## Table of density, longitudinal speed of sound and elastic constant C33 for crystals of space group P-3m1 that contain sulfur

The table lists the density, longitudinal speed of sound and elastic constant C33 of 9 crystals of space group P-3m1 that contain sulfur. All values were calculated with SevenNet-0 in SevenNet.

```
crystal,density (g/cm³),longitudinal speed of sound (km/s),C33 (GPa)
Hf2SN2,9.7,4.831,227
Pb3SeS2,7.5,3.168,63
Pb3Se2S,7.7,3.031,59
Ce2TeS2,5.4,3.723,66
Ce2ZrS6,4.6,4.802,90
Mg3SO2,3.1,7.317,186
Y2S3,3.9,4.837,61
ScGaAu2S4,5.9,3.670,236
SnPb2S3,6.6,3.455,65
```

As a tendency, the density is lower in crystals whose longitudinal speed of sound is higher. This does not hold for every pair. The tendency fails for Hf2SN2 and ScGaAu2S4. Of the two, Hf2SN2 has the higher longitudinal speed of sound, with 4.831 km/s against 3.670 km/s. But the density of Hf2SN2 is higher: 9.7 g/cm³ against 5.9 g/cm³.

The density ranges from 3.1 g/cm³ for Mg3SO2 to 9.7 g/cm³ for Hf2SN2. Among the crystals, 3 contain lead. Their mean density is 7.3 g/cm³, against 5.4 g/cm³ for the rest.